**Films with (001) faces: density of states near the Fermi level, surface energy and mean nearest-neighbour distance**

For 14 films with (001) faces, the density of states near the Fermi level, surface energy and mean nearest-neighbour distance were calculated with PBE using GPAW, and the results are given below.

| crystal | crystal structure | film | DOS within 0.2 eV of the Fermi level (states/eV per atom) | surface energy (J/m²) | mean nearest-neighbour distance (Å) |
|---|---|---|---|---|---|
| In(001) | bcc | 9.5 Å | 0.45 | 0.367 | 3.225 |
| InP(001) | rock salt | 8.3 Å | 0.59 | 0.405 | 2.726 |
| Li(001) | fcc | 4.3 Å | 0.62 | 0.488 | 3.029 |
| BaZn2(001) | Imma | 10.2 Å | 0.91 | 0.562 | 2.856 |
| Ag(001) | fcc | 6.2 Å | 0.37 | 0.853 | 2.903 |
| Au(001) | bcc | 5.0 Å | 0.28 | 1.016 | 2.840 |
| ScAu2(001) | I4/mmm | 17.6 Å | 0.57 | 1.362 | 2.906 |
| Co2Ir(001) | C2/c | 10.4 Å | 1.30 | 2.188 | 2.525 |
| VW2Si6(001) | Fmmm | 13.6 Å | 0.56 | 2.272 | 2.543 |
| NiB(001) | Cmcm | 6.0 Å | 0.34 | 2.485 | 1.930 |
| Ta(001) | bcc | 8.3 Å | 0.84 | 2.496 | 2.784 |
| RhRu(001) | C2/m | 13.8 Å | 1.33 | 2.501 | 2.637 |
| Fe(001) | bcc | 4.2 Å | 1.25 | 2.508 | 2.456 |
| NbW2(001) | I4/mmm | 4.8 Å | 2.04 | 4.183 | 2.678 |

For most crystals in the table, a higher surface energy is accompanied by a smaller mean nearest-neighbour distance. One deviation is found for ScAu2(001) and InP(001). The surface energy is 1.362 J/m² for ScAu2(001) and 0.405 J/m² for InP(001), while the mean nearest-neighbour distance is 2.906 Å and 2.726 Å, so the mean nearest-neighbour distance of ScAu2(001) is larger despite its higher surface energy. NiB(001) and Ta(001) have nearly the same surface energy (2.485 J/m² and 2.496 J/m²), but clearly different values of the mean nearest-neighbour distance (1.930 Å and 2.784 Å).